## Results for films with (010) faces that contain sulfur: ionisation energy, band gap and electron affinity

We calculated the ionisation energy, band gap and electron affinity of 11 films with (010) faces that contain sulfur with HSE06, using VASP, and collected the results in this table. The structures used here come from an earlier relaxation with PBE.

| crystal | crystal structure | film | ionisation energy (eV) | band gap (eV) | electron affinity (eV) |
|---|---|---|---|---|---|
| AgBiS(010) | Pnma | 4.4 Å | 5.4 | 0.86 | 4.6 |
| CuSbS2(010) | Pnma | 9.6 Å | 5.7 | 1.47 | 4.3 |
| SnS(010) | Pnma | 10.1 Å | 5.4 | 1.38 | 4.1 |
| Pb6SeS5(010) | C2/m | 19.2 Å | 4.7 | 0.78 | 3.9 |
| Cd3TeSeS(010) | Cm | 8.8 Å | 6.2 | 2.31 | 3.9 |
| Ge3TeSeS(010) | Cm | 8.0 Å | 5.3 | 1.44 | 3.9 |
| Ge5Te3SeS(010) | Cm | 8.2 Å | 5.2 | 1.32 | 3.9 |
| HfPbS3(010) | Pnma | 3.8 Å | 7.0 | 3.27 | 3.8 |
| MgMnS2(010) | Cm | 3.6 Å | 5.5 | 2.30 | 3.2 |
| Mg2TeS(010) | Cm | 10.8 Å | 6.2 | 3.12 | 3.1 |
| Na2LaLuS4(010) | C2/m | 10.1 Å | 5.3 | 3.02 | 2.3 |

The electron affinity and the band gap mostly move in opposite directions, so a larger electron affinity usually means a smaller band gap. CuSbS2(010) and Pb6SeS5(010) go against the trend. With 4.3 eV against 3.9 eV, CuSbS2(010) has the larger electron affinity, yet its band gap of 1.47 eV is larger than the 0.78 eV of Pb6SeS5(010). At 4.6 eV, the electron affinity of AgBiS(010) is the largest electron affinity here. The smallest electron affinity is that of Na2LaLuS4(010), at 2.3 eV.